Young's modulus, maximum zone-centre phonon frequency without LO shift and Poisson's ratio, computed for crystals that contain aluminium

VASP 6.6.1 calculations with PBEsol supplied the Young's modulus, maximum zone-centre phonon frequency without LO shift and Poisson's ratio of the 8 crystals that contain aluminium tabulated below.

| crystal | structure | Young's modulus (GPa) | max. phonon at Γ, no LO shift (cm⁻¹) | Poisson's ratio |
|---|---|---|---|---|
| Sc5AlN6 | Cm | 189.7 | 692 | 0.32 |
| AlB3N4 | Amm2 | 522.3 | 1070 | 0.22 |
| Al2GaPN2 | Cm | 201.1 | 673 | 0.26 |
| AlGa2N3 | Immm | 410.8 | 605 | 0.22 |
| ZrAl2 | cubic Laves | 231.2 | 482 | 0.18 |
| Al3AsP2 | Cc | 111.2 | 430 | 0.27 |
| Al2GaBi3 | Imm2 | 55.4 | 279 | 0.28 |
| AlCuAgIr | P3m1 | 184.9 | 379 | 0.32 |

In this set the Young's modulus is highest for AlB3N4 (522.3 GPa) and lowest for Al2GaBi3 (55.4 GPa). The maximum zone-centre phonon frequency without LO shift and the Young's modulus mostly rise together in this table. Against the trend, Sc5AlN6 combines a higher maximum zone-centre phonon frequency without LO shift than AlGa2N3 (692 cm⁻¹ versus 605 cm⁻¹) with a lower Young's modulus (189.7 GPa versus 410.8 GPa).